Calculated distance to the site's neighbours, maximum atomic spin moment, gap between filled and empty levels and change in volume per atom of point defects in crystals that contain tantalum

The distance to the site's neighbours, maximum atomic spin moment, gap between filled and empty levels and change in volume per atom below were calculated for 8 point defects in crystals that contain tantalum with PBEsol, using VASP 6.6.1.

| crystal | crystal structure | defect | mean distance to neighbours (Å) | max. spin moment of an atom (μB) | gap between filled and empty levels (eV) | change in volume (%) |
|---|---|---|---|---|---|---|
| Ta3SbO10 | Pm | Ti-doped, cell of 28 atoms | 1.8818 | 0.212 | 0.093 | 2.462 |
| LaTaO4 | Cmc2_1 | Mo-doped, cell of 24 atoms | 1.9583 | 0.681 | 0.047 | −0.824 |
| LiTaO3 | R3c | Ti-doped, cell of 40 atoms | 1.9693 | 0.112 | 0.000 | −0.469 |
| Ta2O5 | Cmmm | 10% N | 1.9948 | 0.510 | 0.368 | −0.360 |
| TaFePb2O6 | Fm-3m | Zr-doped, cell of 40 atoms | 2.0491 | 3.891 | 0.000 | 2.466 |
| CaTaAlO5 | C2/c | Cd-doped, cell of 32 atoms | 2.0997 | 0.201 | 0.126 | 3.689 |
| Li3TaO4 | I-43m | Zn-doped, cell of 32 atoms | 2.1363 | 0.362 | 0.077 | 1.052 |
| Y2TaNbO8 | C2 | Ba-doped, cell of 24 atoms | 2.5773 | 0.144 | 0.000 | 5.879 |

Sorting by gap between filled and empty levels leaves the distance to the site's neighbours without a clear pattern.